## Point defects in crystals that contain vanadium and their calculated density of states near the Fermi level, outward shift of the neighbours, defect formation energy and maximum shift of a host atom

The table below lists the density of states near the Fermi level, outward shift of the neighbours, defect formation energy and maximum shift of a host atom of 10 point defects in crystals that contain vanadium, calculated with PBE+D3(BJ) in the unnamed code.

```
crystal	crystal structure	defect	DOS within 0.4 eV of the Fermi level (states/eV per atom)	mean outward shift of neighbours (Å)	defect formation energy (eV)	max. shift of a host atom (Å)
VWMo2S8	Imm2	S-on-Mo antisite, cell of 24 atoms	0.429	0.054	6.278	0.12
VWSeS3	P3m1	S-on-W antisite, cell of 24 atoms	0.472	0.050	6.113	0.13
Nb3VSe8	P3m1	Nb vacancy (site 1 of 3), cell of 35 atoms	0.656	-0.075	4.535	0.11
V2W2Te3S5	Cm	V vacancy (site 2 of 2), cell of 23 atoms	0.517	-0.076	4.056	0.26
NbVW2S8	Pmm2	S vacancy (site 4 of 4), cell of 23 atoms	0.235	0.173	2.106	0.47
VGaTe4	P2/m	V vacancy, cell of 23 atoms	0.674	0.012	2.051	0.27
VMoS4	P-6m2	S vacancy (next to 3 V), cell of 23 atoms	0.240	0.188	2.048	0.52
ScVSe2S2	P3m1	S vacancy (next to 3 Sc), cell of 23 atoms	0.443	0.193	1.502	0.43
NbVSnS6	Cm	S vacancy (next to 2 Sn and 1 V), cell of 26 atoms	0.454	0.124	1.185	0.28
VBiP2Br2	Pm	Bi-on-V antisite, cell of 24 atoms	0.366	0.512	0.801	0.58
```

The data indicate an inverse tendency: where the outward shift of the neighbours is larger, the density of states near the Fermi level is mostly lower. An exception is the V vacancy in VGaTe4: its outward shift of the neighbours (0.012 Å) is larger than that of the V vacancy in V2W2Te3S5 (-0.076 Å), yet its density of states near the Fermi level (0.674 states/eV per atom) is higher than that of the V vacancy in V2W2Te3S5 (0.517 states/eV per atom).

Of all entries, the V vacancy in VGaTe4 shows the highest density of states near the Fermi level, 0.674 states/eV per atom, and the S vacancy in NbVW2S8 the lowest, 0.235 states/eV per atom. The 7 crystals that contain sulfur have a mean density of states near the Fermi level of 0.399 states/eV per atom, compared with 0.565 states/eV per atom for the remainder.

Defect energies are reported for neutral defects, with the pure elements as the reservoirs for the exchanged atoms.